Crystals that contain lanthanum compared by volume per atom and formation energy

For 10 crystals that contain lanthanum, volume per atom and formation energy were calculated with PBE, using VASP. The results are collected below. Unlike the other values, the mean atomic mass comes directly from the formula.

| crystal | structure | volume per atom (Å³) | formation energy (eV/atom) | mean atomic mass (u) |
|---|---|---|---|---|
| La4InCo | F-43m | 29.52 | -0.258 | 121.6 |
| CaLa3 | Cu3Au type | 37.95 | 0.065 | 114.2 |
| La4Fe3Sb8 | P-4m2 | 26.66 | -0.626 | 113.2 |
| La5Ga2Co3 | I2_13 | 23.27 | -0.316 | 101.1 |
| LaZn2B | P6_222 | 19.04 | 0.003 | 70.1 |
| La3Fe13B2 | P6/mmm | 14.25 | -0.054 | 64.7 |
| La4PrCo10P10 | I4/mmm | 15.90 | -1.010 | 63.8 |
| Sr2LaBiO6 | P4/mmm | 17.57 | -2.130 | 61.9 |
| La2Mn5C4 | Fmmm | 11.91 | -0.123 | 54.6 |
| Sr3LaSi8 | R32 | 23.29 | -0.381 | 52.2 |

Most crystals with a larger volume per atom also have a higher mean atomic mass, with some exceptions. Compare Sr3LaSi8 and La3Fe13B2. With 23.29 Å³, the volume per atom of Sr3LaSi8 is larger than the 14.25 Å³ of La3Fe13B2, yet its mean atomic mass, 52.2 u, is lower than 64.7 u. La5Ga2Co3 and Sr3LaSi8 have nearly the same volume per atom (23.27 Å³ and 23.29 Å³) but clearly different mean atomic masses (101.1 u and 52.2 u). CaLa3 has the largest volume per atom in the table (37.95 Å³), and La2Mn5C4 has the smallest volume per atom (11.91 Å³).